The following table presents calculated values of the density of states near the Fermi level and work function for 9 films that contain carbon. The calculations were performed in GPAW with PW91. The calculations were performed on crystal structures that had first been relaxed with PBE.

```
crystal,crystal structure,film,DOS within 0.2 eV of the Fermi level (states/eV per atom),work function (eV)
ZrTa2C3(110),–,"10 Å, Zr at the surface",0.3,3.0
TaVC(11-20),P3m1,6.1 Å,1.0,3.6
HfC(110),rock salt,11.5 Å,0.4,3.7
Si3Ge4C(11-20),P3m1,5.7 Å,0.3,4.7
TaNbC2(11-20),P-6m2,7.8 Å,0.7,4.2
ZrTiC2(001),–,"9 Å, Zr at the surface",0.2,3.6
TiC(001),–,"9 Å, Ti at the surface",0.2,4.5
TaNb2C3(001),I4/mmm,13.5 Å,0.3,3.7
Ta3CN2(010),Amm2,4.6 Å,1.1,4.4
```

For the crystals considered here, the work function and the density of states near the Fermi level vary largely independently of each other. Among these crystals, the work function is largest for Si3Ge4C(11-20) (4.7 eV) and smallest for ZrTa2C3(110) (3.0 eV).